Formation energy and band gap across a set of crystals of space group Cmcm

We have now calculated the formation energy and band gap for 10 crystals of space group Cmcm, using PBE in VASP, and the results are collected in the table. The mean atomic mass is given by the formula of each crystal and is not an output of the calculations.

```
crystal     formation energy (eV/atom)  mean atomic mass (u)  band gap (eV)
CoNi2B3                         -0.289                  34.8           0.00
Ga2Tl2Te3S                      -0.412                 120.4           0.58
AsPO4                           -1.616                  28.3           1.42
Ge3Sn                            0.034                  84.1           0.00
GaIn3Te4                        -0.291                 115.6           0.00
K2AgSb                          -0.415                  77.0           1.18
SrCuBiS3                        -0.897                  76.1           1.50
Al2In                            0.148                  56.3           0.00
Cs2LiBi                         -0.426                 120.4           0.53
KZrCuS3                         -1.284                  48.3           0.64
```

Where the formation energy is higher, the band gap is usually smaller. A case that breaks the pattern is Ga2Tl2Te3S next to Cs2LiBi. Its formation energy is higher, -0.412 eV/atom compared with -0.426 eV/atom, and still its band gap is larger, 0.58 eV compared with 0.53 eV. The formation energy is highest for Al2In and lowest for AsPO4, with values of 0.148 eV/atom and -1.616 eV/atom.